Films with (110) faces that contain carbon: mean nearest-neighbour distance, surface energy and density of states near the Fermi level

GPAW calculations at the PBEsol level provide the mean nearest-neighbour distance, surface energy and density of states near the Fermi level listed here for 9 films with (110) faces that contain carbon.

```
crystal,crystal structure,film,mean nearest-neighbour distance (Å),surface energy (J/m²),DOS within 0.2 eV of the Fermi level (states/eV per atom)
W6C5(110),C2/m,8.7 Å,2.022,2.43,0.37
NbC(110),zinc blende,5.1 Å,2.022,2.18,0.58
Mo6C5(110),C2/m,13.2 Å,2.041,2.12,0.44
MoC(110),zinc blende,8.2 Å,1.958,2.08,0.62
TiTaC2(110),P4/mmm,4.4 Å,2.132,2.05,0.36
HfTiC2(110),P4/mmm,11.2 Å,2.191,1.82,0.19
TiNbC2(110),P4/mmm,6.6 Å,2.132,1.70,0.26
TaVC2(110),P4/mmm,6.5 Å,2.085,1.66,0.64
TaNb2CN2(110),I4mm,6.6 Å,2.118,1.65,0.58
```

In most cases, the crystals whose mean nearest-neighbour distance is larger have a lower density of states near the Fermi level. Compared with W6C5(110), TaVC2(110) has the larger mean nearest-neighbour distance (2.085 Å against 2.022 Å), yet its density of states near the Fermi level, at 0.64 states/eV per atom against 0.37 states/eV per atom, is higher. With 0.64 states/eV per atom, TaVC2(110) has the highest density of states near the Fermi level listed, while HfTiC2(110) has the lowest at 0.19 states/eV per atom.